For 11 hafnium-doped crystals, the maximum gap near the Fermi level and maximum atomic spin moment given here were computed at the PBE level using VASP.

| crystal | crystal structure | defect | max. gap near the Fermi level (eV) | max. spin moment of an atom (μB) |
|---|---|---|---|---|
| Li2NbBiO6 | R3 | Hf-doped, cell of 40 atoms | 1.5 | 0.10 |
| LiBiF6 | R-3 | Hf-doped, cell of 32 atoms | 4.8 | 0.13 |
| TiVO3 | R3c | Hf-doped, cell of 40 atoms | 0.3 | 1.86 |
| V2MoO8 | – | Hf-doped, sheet, cell of 33 atoms | 1.2 | 0.67 |
| LaLuO3 | P3m1 | Hf-doped, cell of 30 atoms | 2.9 | 0.18 |
| NbMnO4 | Cmmm | Hf-doped, cell of 24 atoms | 0.2 | 3.91 |
| Cs3La3Si2I4 | Cc | Hf-doped, cell of 24 atoms | 0.3 | 0.20 |
| LuTaO4 | P2/c | Hf-doped, cell of 24 atoms | 4.3 | 0.15 |
| LiTaO3 | R3c | Hf-doped, cell of 40 atoms | 3.6 | 0.08 |
| Y3SiBrN4 | P-43m | Hf-doped, cell of 36 atoms | 1.6 | 0.16 |
| Li2TaNbO6 | R3 | Hf-doped, cell of 40 atoms | 3.4 | 0.10 |

- The maximum gaps near the Fermi level range from 0.2 eV for Hf-doped NbMnO4 to 4.8 eV for Hf-doped LiBiF6.
- In general, the maximum gap near the Fermi level falls as the maximum atomic spin moment rises, though not in every case.
- The trend does not hold for Hf-doped LuTaO4 and Hf-doped Li2NbBiO6. Although the maximum atomic spin moment of Hf-doped LuTaO4 is larger (0.15 μB compared with 0.10 μB), its maximum gap near the Fermi level of 4.3 eV is larger than the 1.5 eV of Hf-doped Li2NbBiO6.
- The 3 crystals that contain tantalum have a mean maximum gap near the Fermi level of 3.8 eV, compared with 1.6 eV for the others.